Degree of spin polarisation near the Fermi level, density of states near the Fermi level and net spin moment per atom for a set of crystals that contain palladium

Calculated with r2SCAN in Quantum ESPRESSO, the degree of spin polarisation near the Fermi level, density of states near the Fermi level and net spin moment per atom of 21 crystals that contain palladium are collected in the table below. Before these calculations, all structures were relaxed using PBEsol.

| crystal | structure | degree of spin polarisation (%) | DOS within 0.2 eV of the Fermi level (states/eV per atom) | net moment per atom (μB) |
|---|---|---|---|---|
| Ni2Pd | P-6m2 | 83.8 | 1.788 | 0.59 |
| NiPd | P-3m1 | 79.7 | 1.624 | 0.54 |
| Ni2PdPt | Pmm2 | 79.4 | 1.269 | 0.61 |
| Ni2Pd | CdI2 type | 78.7 | 1.344 | 0.61 |
| Fe6PdPt | P4/mmm | 76.1 | 0.860 | 2.37 |
| FePd | CsCl type | 74.4 | 1.050 | 1.83 |
| Fe2Pd | P-6m2 | 71.4 | 0.900 | 2.11 |
| Co2Pd | P-6m2 | 69.3 | 0.791 | 1.40 |
| CoPd | P4/mmm | 68.7 | 0.805 | 1.22 |
| MnFe6Pd | P4/mmm | 61.7 | 0.636 | 2.62 |
| Fe6NiPd | P4/mmm | 60.7 | 0.634 | 2.31 |
| Fe2PdPt | I4/mmm | 59.9 | 0.557 | 1.80 |
| Fe3PdPt | P4mm | 58.0 | 0.547 | 1.99 |
| Fe4Ni2PdPt | Pmm2 | 57.8 | 0.613 | 1.79 |
| MnFeNiPd | P4mm | 56.2 | 0.553 | 2.03 |
| FeCoNiPd | Pmmm | 51.3 | 0.526 | 1.50 |
| MnCoNiPd | Pmm2 | 50.6 | 0.533 | 1.71 |
| MnCoPdPt | Pmmm | 50.3 | 0.643 | 1.65 |
| FePdPt2 | Pmmm | 32.2 | 0.633 | 1.08 |
| Fe5Co4Pd | P4/mmm | 22.4 | 0.315 | 2.29 |
| BaMnPd2 | P4/mmm | 19.4 | 0.384 | 1.18 |

Of all entries, Ni2Pd (P-6m2) has the highest density of states near the Fermi level at 1.788 states/eV per atom, while Fe5Co4Pd has the lowest at 0.315 states/eV per atom. Crystals with a higher density of states near the Fermi level mostly have a higher degree of spin polarisation near the Fermi level as well, though not in every case. Against the tendency, MnCoPdPt shows a higher density of states near the Fermi level than Fe2PdPt (0.643 states/eV per atom vs. 0.557 states/eV per atom), while its degree of spin polarisation near the Fermi level is lower (50.3 % vs. 59.9 %). Close in density of states near the Fermi level (0.634 states/eV per atom vs. 0.633 states/eV per atom), Fe6NiPd and FePdPt2 still differ clearly in degree of spin polarisation near the Fermi level: 60.7 % against 32.2 %. The 12 crystals that contain iron have a mean density of states near the Fermi level of 0.652 states/eV per atom. The others average 1.020 states/eV per atom.